# Computed density and volume per atom of crystals of two elements

The table lists the density and volume per atom of 14 crystals of two elements, calculated with PBE in VASP. Mean atomic masses are obtained from the formula and are not results of the calculations.

```
crystal   structure  density (g/cm³)  mean atomic mass (u)  volume per atom (Å³)
GaC4          Im-3m              3.7                    24                  10.4
CsH4         P6/mmm              4.0                    27                  11.2
Ru4Si3        Im-3m              8.4                    70                  13.7
Si4B           Immm              3.0                    25                  13.8
TaSi6            P1              5.1                    50                  16.4
Hf3H          P-6m2             12.9                   134                  17.2
Pt2Se3        P-3m1              9.7                   125                  21.5
CsRu2        P4/mmm              8.0                   112                  23.1
NaZr3        I4/mmm              5.3                    74                  23.4
CsCr3    Cu3Au type              4.3                    72                  27.7
GeSb2          Pnnm              6.3                   105                  27.9
Ba3O2         P-3m1              5.1                    89                  29.1
Ge2Br3        P-3m1              4.1                    77                  31.5
Ba2Au3        Pm-3m              6.7                   173                  42.9
```

Where the mean atomic mass is higher, the volume per atom is usually larger too. The trend does not hold for Hf3H and Ge2Br3. Although the mean atomic mass of Hf3H is higher (134 u compared with 77 u), its volume per atom is smaller, at 17.2 Å³ against 31.5 Å³. The 3 crystals that contain silicon have a mean volume per atom of 14.6 Å³, compared with 24.2 Å³ for the others. The volume per atom is largest for Ba2Au3 (42.9 Å³) and smallest for GaC4 (10.4 Å³).